Each of the 10 crystals with the half-Heusler structure below was calculated with PBE in VASP, and the table gives the resulting minimum direct gap and static permittivity.

\begin{tabular}{lrr}
\hline
crystal & minimum direct gap (eV) & static relative permittivity \\
\hline
TiPtSn & 1.442 & 26.42 \\
TiPtGe & 1.721 & 24.88 \\
TiPtSi & 1.738 & 23.48 \\
ZrPtSi & 1.875 & 20.37 \\
HfPtSi & 2.143 & 19.39 \\
LiZnP & 1.516 & 16.18 \\
LiMgAs & 1.622 & 12.86 \\
LiMgN & 2.332 & 10.56 \\
NaLiSe & 2.511 & 8.64 \\
NaLiS & 3.092 & 8.30 \\
\hline
\end{tabular}

In most cases a crystal whose static permittivity is higher than another's has a minimum direct gap that is smaller. One case against the tendency: TiPtSi has a static permittivity of 23.48 and LiZnP one of 16.18, but the minimum direct gap of TiPtSi (1.738 eV) is larger than that of LiZnP (1.516 eV).